The table below lists the effective hole mass, minimum direct gap, effective electron mass and volume per atom of 8 crystals of three elements, all calculated with PBEsol in the unnamed plane-wave code.

| crystal | hole mass (mₑ) | minimum direct gap (eV) | electron mass (mₑ) | volume per atom (Å³) |
|---|---|---|---|---|
| In5BP6 (Cm) | 0.181 | 0.6 | 0.079 | 22.44 |
| Ba2CaAs2 (Cmc2_1) | 0.456 | 0.8 | 0.377 | 34.64 |
| ZnBeS2 (R3m) | 0.466 | 3.2 | 0.399 | 16.66 |
| HfNiGe (half-Heusler) | 0.534 | 1.2 | 0.619 | 16.19 |
| Zr3HfO8 (R-3m) | 0.706 | 3.7 | 0.816 | 10.79 |
| Ba2SnO4 (Pnma) | 1.319 | 2.9 | 0.394 | 18.57 |
| SnTeO4 (Pnma) | 1.765 | 1.6 | 1.080 | 17.55 |
| Al3GaO6 (Cm) | 3.749 | 4.1 | 0.348 | 9.75 |

The volume per atom is largest for Ba2CaAs2, at 34.64 Å³, and smallest for Al3GaO6, at 9.75 Å³. Compare the minimum direct gap with the volume per atom: where the first is larger, the second is usually smaller. A counterexample is found in Ba2SnO4 and HfNiGe: 2.9 eV against 1.2 eV in minimum direct gap, so Ba2SnO4 has the larger minimum direct gap, but 18.57 Å³ against 16.19 Å³ in volume per atom, so its volume per atom is larger.